Calculations with PBEsol in VASP provided the density of states near the Fermi level and formation energy of the 8 crystals of space group I4/mmm that contain germanium listed here. The column with the mean atomic mass follows from the formula alone.

| crystal | DOS within 0.2 eV of the Fermi level (states/eV per atom) | mean atomic mass (u) | formation energy (eV/atom) |
|---|---|---|---|
| Co2Si2Ge | 0.70 | 49.33 | -0.1250 |
| ScZn2Ge2 | 0.33 | 64.20 | -0.2358 |
| LiHfGe | 0.36 | 86.02 | -0.5615 |
| GdRu2Ge2 | 0.58 | 100.93 | -0.6634 |
| Pt2Si2Ge | 0.26 | 103.79 | -0.3410 |
| HfCuGe | 0.27 | 104.89 | -0.5744 |
| HfAgGe | 0.25 | 119.66 | -0.4434 |
| HfAuGe | 0.27 | 149.36 | -0.5047 |

Crystals with a higher mean atomic mass mostly have a lower density of states near the Fermi level. The tendency fails for GdRu2Ge2 and ScZn2Ge2. Although GdRu2Ge2 has the higher mean atomic mass, 100.93 u against 64.20 u, its density of states near the Fermi level of 0.58 states/eV per atom is higher than the 0.33 states/eV per atom of ScZn2Ge2. The density of states near the Fermi level neither rises nor falls consistently down the group in the series HfCuGe 0.27 states/eV per atom, HfAgGe 0.25 states/eV per atom, HfAuGe 0.27 states/eV per atom.